Here are 6 films with (110) faces with their electron affinity, band gap and ionisation energy. These values come from PW91 calculations run in VASP 6.6.1. Before these calculations, the structures had been relaxed with a different method, PBE.

```
crystal,crystal structure,film,electron affinity (eV),band gap (eV),ionisation energy (eV)
ZrO2(110),I4_1/amd,5.7 Å,2.9,3.9,6.76
GeSn(110),zinc blende,"4.4 Å, H-capped",3.6,1.4,5.00
MgCdO2(110),P4/mmm,4.6 Å,3.9,0.5,4.36
CdS(110),zinc blende,4.2 Å,4.0,2.1,6.05
GaAgSe2(110),I-42d,8.6 Å,4.4,1.3,5.73
NbBO4(110),I4_1/amd,8.9 Å,5.3,2.6,7.94
```

In this set, NbBO4(110) has the highest ionisation energy, 7.94 eV, and MgCdO2(110) the lowest, 4.36 eV. There is a general tendency for the band gap to be larger when the ionisation energy is higher, but it is a tendency, not a strict rule. For GaAgSe2(110) and GeSn(110), the ionisation energy is 5.73 eV and 5.00 eV, and the band gap is 1.3 eV and 1.4 eV. Here the crystal with the higher ionisation energy has the smaller band gap, against the tendency.